Lattice parameter a, formation energy and estimated Vickers hardness for a set of crystals of space group R3

For 6 crystals of space group R3 we tabulate the lattice parameter a, formation energy and estimated Vickers hardness. These are computed results, obtained with SevenNet-0 using SevenNet 0.13.0.

```
crystal   a (Å)  formation energy (eV/atom)  estimated Vickers hardness (GPa)
Si4GeSn3  10.26                      0.2758                                 2
Ga5InAs6   7.12                     −0.3192                                 4
Ga5InP6    6.83                     −0.3806                                 5
Si5Sn3    10.08                      0.3063                                 2
Si3Ge3N8   9.43                     −0.5429                                17
Ga5InSb6   7.70                     −0.1313                                 2
```

Down the group, the estimated Vickers hardness falls steadily: Ga5InP6 5 GPa, Ga5InAs6 4 GPa, Ga5InSb6 2 GPa. As a general trend, a crystal with a higher formation energy tends to have a lower estimated Vickers hardness.